Using r2SCAN in the unnamed code, we obtained the c-axis Drude plasma energy and lattice parameter a of 17 crystals of space group P-6m2 that contain carbon. The table shows them.

```
crystal,c-axis Drude plasma energy (eV),a (Å)
WMoC2,3.369,2.9113
W2MoC3,3.238,2.9115
Ta2WCN2,0.745,2.9374
Nb2WCN2,0.759,2.9436
Nb2MoCN2,1.057,2.9499
TaW2C3,1.898,2.9499
NbW2C3,2.005,2.9526
TiTa2CN2,3.398,2.9642
Mo2GeC,5.079,3.0043
Nb2SiC,2.227,3.0230
NbAlC2,2.146,3.1061
ZrWC2,4.297,3.1130
HfNbC2,3.194,3.1434
ZrHfC2,4.965,3.3396
V2CN,7.229,3.4050
TaSiC2,6.366,3.4899
Ti2CN,5.876,3.5413
```

A trend links the two properties. When the c-axis Drude plasma energy is higher, the lattice parameter a is usually larger as well. WMoC2 and NbW2C3 go against this trend. The c-axis Drude plasma energy of WMoC2 is higher (3.369 eV against 2.005 eV). Yet its lattice parameter a is smaller: 2.9113 Å against 2.9526 Å.